The table below lists the band gap and volume per atom of 10 crystals that contain lithium, as calculated with LDA in VASP.

| crystal | band gap (eV) | volume per atom (Å³) |
|---|---|---|
| Li4SiO4 (Cmcm) | 5.602 | 8.7 |
| Li3AlGa2O6 (C2/m) | 4.780 | 8.3 |
| LiTaO3 (R-3c) | 3.231 | 10.4 |
| LiLaTi4Pb2O12 (I4/mmm) | 1.898 | 11.5 |
| LiNb2AgO6 (R3) | 1.823 | 11.3 |
| LiZnN (P4/nmm) | 1.148 | 9.8 |
| LiInSe2 (I4/mcm) | 1.119 | 22.0 |
| RbLi2PbSe4 (I4mm) | 0.000 | 22.9 |
| LiZn (P4/mmm) | 0.000 | 13.1 |
| LiGa2Au (Heusler) | 0.000 | 15.1 |

In general, the larger the volume per atom, the smaller the band gap, with some exceptions. The comparison of LiLaTi4Pb2O12 with LiZnN runs against this tendency. Although the volume per atom of LiLaTi4Pb2O12 is larger, at 11.5 Å³ compared with 9.8 Å³, its band gap of 1.898 eV is larger than the 1.148 eV of LiZnN. A distinction can be drawn between the 5 crystals that contain oxygen, with a mean band gap of 3.467 eV, and the rest, with 0.453 eV.